Band gap and volume per atom for a set of crystals that contain oxygen

The band gap and volume per atom listed here for 11 crystals that contain oxygen are calculated values. We obtained them with r2SCAN in VASP.

<table>
<tr><th>crystal</th><th>structure</th><th>band gap (eV)</th><th>volume per atom (Å³)</th></tr>
<tr><td>WSiO4</td><td>Pnc2</td><td>0.00</td><td>9.286</td></tr>
<tr><td>BaRuO3</td><td>cubic perovskite</td><td>0.00</td><td>13.049</td></tr>
<tr><td>Li2BiSbO4</td><td>Pmma</td><td>0.67</td><td>13.170</td></tr>
<tr><td>TaFePb2O6</td><td>Fm-3m</td><td>1.20</td><td>12.819</td></tr>
<tr><td>Zn2SnO4</td><td>Cmmm</td><td>1.28</td><td>11.762</td></tr>
<tr><td>KYSn2O6</td><td>P4/mmm</td><td>2.33</td><td>13.043</td></tr>
<tr><td>TiTeH2O6</td><td>R-3</td><td>2.43</td><td>8.402</td></tr>
<tr><td>SrZrO3</td><td>P4/mbm</td><td>3.81</td><td>14.001</td></tr>
<tr><td>ZnAlGaO4</td><td>Imma</td><td>3.93</td><td>9.907</td></tr>
<tr><td>La2O3</td><td>Pbcn</td><td>4.43</td><td>17.191</td></tr>
<tr><td>MgHfAl2O6</td><td>R32</td><td>4.51</td><td>9.309</td></tr>
</table>

Of the crystals listed, La2O3 has the largest volume per atom (17.191 Å³) and TiTeH2O6 the smallest (8.402 Å³). In this table the volume per atom and the band gap show no clear relation.